For 13 crystals of space group P-4m2, the formation energy and minimum optical phonon frequency given here were calculated with PET-OMAD-S, using UPET 0.3.1.

\begin{tabular}{lrr}
\hline
crystal & formation energy (eV/atom) & min. optical phonon at Γ (cm⁻¹) \\
\hline
Al3InAs2N2 & -0.54 & 49.1 \\
Cs2Ge2Br3Cl3 & -1.31 & -135.9 \\
ScInCdC2 & 0.78 & -37.0 \\
HfSi5Ge6 & 0.12 & -41.5 \\
YTaGa3Ag3 & -0.14 & 57.5 \\
B2AsN & 0.00 & 297.8 \\
In6BiSb5 & -0.05 & 28.8 \\
Li3MgIn4 & -0.21 & -67.0 \\
GeSn4C3 & 0.69 & 65.1 \\
ZnHgSe2 & -0.42 & 34.5 \\
B2SbN & 0.52 & -158.0 \\
B2PN & -0.38 & 400.4 \\
GaInN2 & -0.26 & 140.2 \\
\hline
\end{tabular}

The values of the formation energy and of the minimum optical phonon frequency appear largely unrelated in the present selection. Going down the group in the series B2PN -0.38 eV/atom, B2AsN 0.00 eV/atom, B2SbN 0.52 eV/atom, the formation energy rises at each step. Among the crystals listed, ScInCdC2 has the highest formation energy, at 0.78 eV/atom, and Cs2Ge2Br3Cl3 the lowest, at -1.31 eV/atom. Where a phonon frequency in the table is negative, it should be read as imaginary. An imaginary frequency means that the structure, as given, is not stable. It should be kept in mind that calculations of this type say nothing about whether all of these crystals can be made. Some exist only on paper.